Crystals of the NiAs type: Fermi velocities

Here you find calculated Fermi velocities for 10 crystals of the NiAs type. The method is PBEsol, and the program is FLEUR MaX-R8.1. We did not relax the structures with the same method. The relaxation was done before, with PBE. The mean atomic mass does not come from the calculations. You can get it from the formula alone.

```
crystal  mean atomic mass (u)  mean Fermi velocity (×10⁵ m/s)
VN                         32                             2.7
TiGe                       60                             3.1
MnS                        43                             3.4
NbP                        62                             3.6
TaP                       106                             3.7
CoSn                       89                             4.5
TaGe                      127                             5.1
BiSb                      165                             6.4
InBi                      162                             7.8
GeSn                       96                             9.3
```

Crystals with a higher Fermi velocity tend to have a higher mean atomic mass as well. Compare GeSn (Fermi velocity 9.3 ×10⁵ m/s, mean atomic mass 96 u) with TaGe (Fermi velocity 5.1 ×10⁵ m/s, mean atomic mass 127 u). GeSn has the higher Fermi velocity, yet the lower mean atomic mass. Of all crystals in the table, GeSn has the highest Fermi velocity (9.3 ×10⁵ m/s). VN has the lowest Fermi velocity (2.7 ×10⁵ m/s).